# Calculated volume per atom, degree of spin polarisation near the Fermi level and maximum atomic spin moment of crystals of three elements

The table lists 6 crystals of three elements with their volume per atom, degree of spin polarisation near the Fermi level and maximum atomic spin moment, calculated with PBEsol in VASP.

```
crystal           structure  volume per atom (Å³)  degree of spin polarisation (%)  max. spin moment of an atom (μB)
NdAlO3     cubic perovskite                  10.3                            100.0                             2.855
Mn5Co4Pd               P4/m                  11.8                             76.3                             3.058
AlCoAg                 P3m1                  13.8                             41.2                             0.968
Zr2VN              P6_3/mmc                  15.5                             27.9                             1.091
NbCo3Ru2               P3m1                  12.6                              7.1                             1.255
Co3Ni3Ru2              P4mm                  11.1                              6.4                             1.121
```

Volume per atom: maximum for Zr2VN (15.5 Å³), minimum for NdAlO3 (10.3 Å³). Crystals with a larger volume per atom mostly have a smaller maximum atomic spin moment. Against the tendency, the maximum atomic spin moment of Mn5Co4Pd is larger than that of NdAlO3 (3.058 μB against 2.855 μB), although Mn5Co4Pd has the larger volume per atom (11.8 Å³ against 10.3 Å³).